Density, minimum direct gap and volume per atom for a set of crystals of four elements

For 8 crystals of four elements, the density, minimum direct gap and volume per atom were calculated with SCAN using VASP. The results are given below. Unlike the other columns, the mean atomic mass follows directly from the formula.

| crystal | structure | density (g/cm³) | mean atomic mass (u) | minimum direct gap (eV) | volume per atom (Å³) |
|---|---|---|---|---|---|
| SrCaZr2O6 | Fm-3m | 4.8 | 40.61 | 3.877 | 14.06 |
| La2YAlO6 | P-6m2 | 5.4 | 48.97 | 4.153 | 15.07 |
| ScAl2InN4 | P4/mmm | 5.4 | 33.72 | 1.457 | 10.36 |
| Ba2ZrTiO6 | Fm-3m | 6.2 | 50.97 | 2.780 | 13.72 |
| Sr2ScTaO6 | Pmm2 | 6.2 | 49.71 | 2.228 | 13.33 |
| LaAl2InO6 | R32 | 6.4 | 40.37 | 2.541 | 10.44 |
| La2YTaO7 | Cmmm | 6.8 | 59.97 | 3.817 | 14.59 |
| CaMoPb2O6 | Fm-3m | 7.6 | 64.64 | 2.088 | 14.04 |

The volume per atom and the minimum direct gap generally rise together across the table. CaMoPb2O6 and LaAl2InO6 run against this tendency: CaMoPb2O6 has the larger volume per atom (14.04 Å³ against 10.44 Å³), yet its minimum direct gap is smaller (2.088 eV against 2.541 eV). La2YAlO6 shows the largest minimum direct gap, 4.153 eV, while ScAl2InN4 shows the smallest minimum direct gap, 1.457 eV.